# Calculated ionisation energy, minimum direct gap and electron affinity of films with (110) faces

The table holds calculated ionisation energy, minimum direct gap and electron affinity of 6 films with (110) faces. Method: vdW-DF-C09. Program: SIESTA. These calculations start from structures relaxed with another method, PBE.

| crystal | crystal structure | film | ionisation energy (eV) | minimum direct gap (eV) | electron affinity (eV) |
|---|---|---|---|---|---|
| YN(110) | rock salt | 10.4 Å | 2.66 | 0.581 | 2.1 |
| AlAs(110) | zinc blende | 8.1 Å | 5.33 | 1.719 | 4.1 |
| Si2GeC(110) | Pmn2_1 | 12.7 Å | 4.68 | 0.218 | 4.5 |
| B7P5N2(110) | – | 11 Å, N at the surface | 5.10 | 0.847 | 4.7 |
| B7As2P5(110) | – | 11 Å, As at the surface | 5.34 | 1.413 | 4.9 |
| BP(110) | zinc blende | 11.3 Å | 5.51 | 1.093 | 5.3 |

A higher ionisation energy mostly goes with a larger minimum direct gap. Compare BP(110) and AlAs(110). For BP(110), the ionisation energy is 5.51 eV, for AlAs(110) it is 5.33 eV. So the ionisation energy of BP(110) is higher. But the minimum direct gap of BP(110), 1.093 eV, is smaller than that of AlAs(110), 1.719 eV. AlAs(110) has the largest minimum direct gap in the table, 1.719 eV. The smallest minimum direct gap belongs to Si2GeC(110), with 0.218 eV.